Table of outward shift of the neighbours and maximum shift of a host atom for point defects in crystals that contain titanium

This table lists the outward shift of the neighbours and maximum shift of a host atom of 10 point defects in crystals that contain titanium, calculated with SevenNet-l3i5 in SevenNet 0.13.0.

<table>
<tr><th>crystal</th><th>crystal structure</th><th>defect</th><th>mean outward shift of neighbours (Å)</th><th>max. shift of a host atom (Å)</th></tr>
<tr><td>HfTi2N3</td><td>P2/m</td><td>Ti vacancy (site 1 of 3), cell of 23 atoms</td><td>0.10</td><td>0.1</td></tr>
<tr><td>HfTiSO</td><td>P3m1</td><td>Ti-on-Hf antisite, cell of 36 atoms</td><td>0.31</td><td>0.5</td></tr>
<tr><td>Ti3NbO8</td><td>Cmmm</td><td>O vacancy (site 3 of 3), cell of 23 atoms</td><td>0.27</td><td>0.4</td></tr>
<tr><td>ZrTiN2</td><td>P4/mmm</td><td>Ti vacancy, cell of 31 atoms</td><td>0.14</td><td>0.2</td></tr>
<tr><td>Ti2SiGe</td><td>P2/m</td><td>Si-on-Ge antisite, cell of 24 atoms</td><td>-0.03</td><td>0.3</td></tr>
<tr><td>KLaTi2O6</td><td>Amm2</td><td>Ti vacancy (site 2 of 2), cell of 29 atoms</td><td>0.14</td><td>0.4</td></tr>
<tr><td>TiSi5C6</td><td>P3m1</td><td>C vacancy (site 5 of 6), cell of 47 atoms</td><td>-0.01</td><td>0.0</td></tr>
<tr><td>ZrTi3Si8</td><td>Cm</td><td>Zr-on-Ti antisite (site 1 of 2), cell of 24 atoms</td><td>0.06</td><td>0.1</td></tr>
<tr><td>BaTiO3</td><td>Amm2</td><td>Ti vacancy, cell of 29 atoms</td><td>0.23</td><td>0.4</td></tr>
<tr><td>TiCoSb</td><td>R3m</td><td>Co-on-Ti antisite, −2% biaxial strain in the (111) plane, cell of 24 atoms</td><td>-0.02</td><td>0.1</td></tr>
</table>

The outward shift of the neighbours and the maximum shift of a host atom mostly move together, so a larger outward shift of the neighbours usually means a larger maximum shift of a host atom. The Ti vacancy in HfTi2N3 and the Si-on-Ge antisite in Ti2SiGe go against the trend. With 0.10 Å against -0.03 Å, the Ti vacancy in HfTi2N3 has the larger outward shift of the neighbours, yet its maximum shift of a host atom of 0.1 Å is smaller than the 0.3 Å of the Si-on-Ge antisite in Ti2SiGe.

At 0.5 Å, the maximum shift of a host atom of the Ti-on-Hf antisite in HfTiSO is the largest maximum shift of a host atom here. The smallest maximum shift of a host atom is that of the C vacancy in TiSi5C6, at 0.0 Å. The 4 crystals that contain oxygen have a mean maximum shift of a host atom of 0.4 Å, the others one of 0.1 Å.